### Density and volume per atom of crystals that contain sodium

Below are 14 crystals that contain sodium. Their density and volume per atom were calculated using PBE as implemented in VASP. The mean atomic mass column is derived from the formula and is not a result of the runs.

| crystal | density (g/cm³) | mean atomic mass (u) | volume per atom (Å³) |
|---|---|---|---|
| NaBe2 (P4/mmm) | 1.11 | 13.67 | 20.44 |
| NaH (rock salt) | 1.41 | 12.00 | 14.09 |
| Na3Al (Fm-3m) | 1.42 | 23.99 | 28.16 |
| KNaBe3 (P4mm) | 1.55 | 17.82 | 19.13 |
| Na4I (Pm-3m) | 1.63 | 43.77 | 44.67 |
| NaF (zinc blende) | 2.08 | 20.99 | 16.75 |
| NaSr2 (P6/mmm) | 2.13 | 66.08 | 51.62 |
| NaLiS2 (R-3m) | 2.22 | 23.51 | 17.61 |
| Na2P3 (P-3m1) | 2.23 | 27.78 | 20.65 |
| NaS5 (P6/mmm) | 2.46 | 30.55 | 20.64 |
| NaY (Pmma) | 2.76 | 55.95 | 33.66 |
| Na3TlCl4 (I4/mmm) | 3.20 | 51.89 | 26.96 |
| Na3SbTe3 (P2_13) | 4.20 | 81.93 | 32.38 |
| NaTi3Bi2 (P6/mmm) | 6.63 | 97.43 | 24.41 |

The mean atomic mass generally follows the volume per atom: where one is larger, the other is usually higher. Not every pair fits. Na4I has a volume per atom of 44.67 Å³ and NaTi3Bi2 one of 24.41 Å³, yet the mean atomic mass of Na4I (43.77 u) is lower than that of NaTi3Bi2 (97.43 u). Of these crystals, NaSr2 has the largest volume per atom, at 51.62 Å³, whilst NaH has the smallest volume per atom, at 14.09 Å³.